We computed net spin moment per atom and density of states near the Fermi level with r2SCAN in VASP for 12 crystals that contain gallium, and the table gives the results. The crystal structures had been relaxed beforehand, using PBEsol.

```
crystal            net moment per atom (μB)  DOS within 0.2 eV of the Fermi level (states/eV per atom)
MnGaSe2Br (P2/m)                      0.997                                                        0.0
V2AlGaO6 (R3)                         0.400                                                        0.1
SrEuGa8 (C2/m)                        0.693                                                        0.3
V2Ga3As3 (R32)                        0.402                                                        0.4
GaFe3 (P6_3/mmc)                      1.771                                                        0.5
AlGaNi6 (P4/mmm)                      0.225                                                        0.6
GaFe3O (Pm-3m)                        1.338                                                        0.6
Mn2GaInNi4 (R-3m)                     1.156                                                        0.7
Cr2GaAs (P2_1)                        0.894                                                        0.7
Mn3GaC (Pm-3m)                        1.598                                                        0.7
CeGa2Pd2 (P4/nmm)                     0.198                                                        0.8
ErScGaAu (F-43m)                      0.732                                                        1.1
```

Knowing the net spin moment per atom of a crystal here tells you little about its density of states near the Fermi level. At one end of the density of states near the Fermi level range we find ErScGaAu with 1.1 states/eV per atom, and at the other end MnGaSe2Br with 0.0 states/eV per atom.